For 20 crystals that contain silver, the Debye temperature and mean nearest-neighbour distance were calculated with SevenNet-0 in SevenNet. The values are collected in the following table. The mean atomic mass requires no calculation, since it is determined by the formula alone.

| crystal | elastic Debye temperature (K) | mean atomic mass (u) | mean nearest-neighbour distance (Å) |
|---|---|---|---|
| InAg2Ge (P4/mmm) | 68 | 101 | 3.04 |
| In2CdAg5 (I4/mmm) | 133 | 110 | 3.00 |
| In8Ag3Au (Pm-3m) | 111 | 120 | 2.91 |
| NiAg3 (Cu3Au type) | 202 | 96 | 2.84 |
| SrAgSCl (P4/nmm) | 155 | 66 | 2.81 |
| AlAg (R-3m) | 209 | 67 | 2.77 |
| In8Ni3Ag (P422) | 131 | 100 | 2.73 |
| Na3Li4AgS4 (P-43m) | 281 | 28 | 2.66 |
| LiCuAg (Imma) | 251 | 59 | 2.66 |
| AlCuAg (P3m1) | 230 | 66 | 2.60 |
| GaInAg2Se4 (P222_1) | 162 | 90 | 2.56 |
| Al2GaAg3Se6 (C2) | 193 | 77 | 2.50 |
| Ag2HgGeSe2S2 (Fmm2) | 150 | 89 | 2.43 |
| CuAgCl2 (P3m1) | 151 | 61 | 2.39 |
| Mg2GaAgS4 (I-42m) | 281 | 44 | 2.39 |
| Zn2GaAgS4 (I-42m) | 284 | 55 | 2.36 |
| Li2Ag2SO (Immm) | 219 | 46 | 2.12 |
| Ba2Cu3AgO4 (C2/m) | 246 | 64 | 2.03 |
| LiTaNbAgO6 (C2) | 244 | 48 | 2.02 |
| TaNbAg2O6 (C2) | 216 | 59 | 2.01 |

Among these crystals, Zn2GaAgS4 has the highest Debye temperature, at 284 K, and InAg2Ge the lowest, at 68 K. The Debye temperature and the mean atomic mass tend to move in opposite directions: where the Debye temperature is higher, the mean atomic mass is mostly lower. NiAg3 and CuAgCl2 run against this tendency. NiAg3 has the higher Debye temperature of the two (202 K and 151 K), while its mean atomic mass is higher (96 u and 61 u).